We calculate gap between filled and empty levels, distance to the site's neighbours and change in volume per atom for 8 point defects in crystals that contain hydrogen with PBE, using the unnamed plane-wave code, and list them below.

| crystal | crystal structure | defect | gap between filled and empty levels (eV) | mean distance to neighbours (Å) | change in volume (%) |
|---|---|---|---|---|---|
| CsPH2O4 | P2_1/m | Si-doped, cell of 32 atoms | 0.000 | 1.64 | 4.967 |
| Ba3SrH6Se12N2 | P-6 | P-doped, cell of 24 atoms | 0.289 | 1.64 | -0.142 |
| Al2P3H3O9 | P6_3/m | F-doped, cell of 34 atoms | 1.417 | 1.72 | 2.300 |
| Fe2PbAs2H2O10 | C2/m | 16.7% Pt | 0.036 | 2.03 | 0.797 |
| RbNaH2O2 | Pm | N-doped, +1% biaxial strain in the (001) plane, cell of 36 atoms | 0.910 | 1.04 | -0.011 |
| SrHBr | P4/nmm | S-doped, cell of 48 atoms | 0.539 | 3.08 | -0.407 |
| AgHF2 | R-3m | S-doped, cell of 32 atoms | 0.000 | 1.75 | 2.456 |
| Al5HO8 | P6_3mc | Si-doped, cell of 28 atoms | 0.000 | 2.03 | 2.519 |

A larger change in volume per atom mostly comes with a smaller gap between filled and empty levels. Exceptions exist, among them F-doped Al2P3H3O9 and P-doped Ba3SrH6Se12N2. The change in volume per atom of F-doped Al2P3H3O9 is larger (2.300 % versus -0.142 %), while its gap between filled and empty levels is larger (1.417 eV versus 0.289 eV).